**Band gaps of crystals that contain chlorine**

For 12 crystals that contain chlorine, the following table gives the band gaps as calculated with PBE+D3(BJ) in CP2K. The atomic positions and cell shapes were relaxed in advance, using PBEsol. Keep in mind that the mean atomic mass column is taken from the formula, not from the calculations.

```json
[
  {"crystal": "Ag4Cl3F (P4/mmm)", "band gap (eV)": 0.6, "mean atomic mass (u)": 69.6},
  {"crystal": "Na5BrCl4 (R-3m)", "band gap (eV)": 4.3, "mean atomic mass (u)": 33.7},
  {"crystal": "NaLiCl2 (R-3m)", "band gap (eV)": 5.6, "mean atomic mass (u)": 25.2},
  {"crystal": "CaHgCl3 (R3c)", "band gap (eV)": 0.0, "mean atomic mass (u)": 69.4},
  {"crystal": "NaBr2Cl (P4/mmm)", "band gap (eV)": 1.0, "mean atomic mass (u)": 54.6},
  {"crystal": "BaSrBiCl (P4/mmm)", "band gap (eV)": 0.0, "mean atomic mass (u)": 117.3},
  {"crystal": "Cd2AsCl (R3m)", "band gap (eV)": 0.0, "mean atomic mass (u)": 83.8},
  {"crystal": "Cs2AuSbCl6 (P4/mmm)", "band gap (eV)": 0.0, "mean atomic mass (u)": 79.7},
  {"crystal": "InCuPCl (I2_12_12_1)", "band gap (eV)": 0.3, "mean atomic mass (u)": 61.2},
  {"crystal": "CsBr2Cl (P4/mmm)", "band gap (eV)": 1.6, "mean atomic mass (u)": 82.0},
  {"crystal": "K4ICl3 (Pm-3m)", "band gap (eV)": 4.7, "mean atomic mass (u)": 48.7},
  {"crystal": "La2CCl (R-3m)", "band gap (eV)": 0.0, "mean atomic mass (u)": 81.3}
]
```

Taking the 3 crystals that contain sodium on their own, their band gap averages 3.6 eV. For the remaining crystals the mean is 0.8 eV. On the whole, crystals with a larger band gap have a lower mean atomic mass, though not every pair follows this. Not every crystal fits, though. CsBr2Cl has a larger band gap than CaHgCl3 (1.6 eV against 0.0 eV), yet a higher mean atomic mass (82.0 u against 69.4 u). A calculation of this kind cannot tell us whether a crystal can be made, and some of the crystals listed here exist only on paper.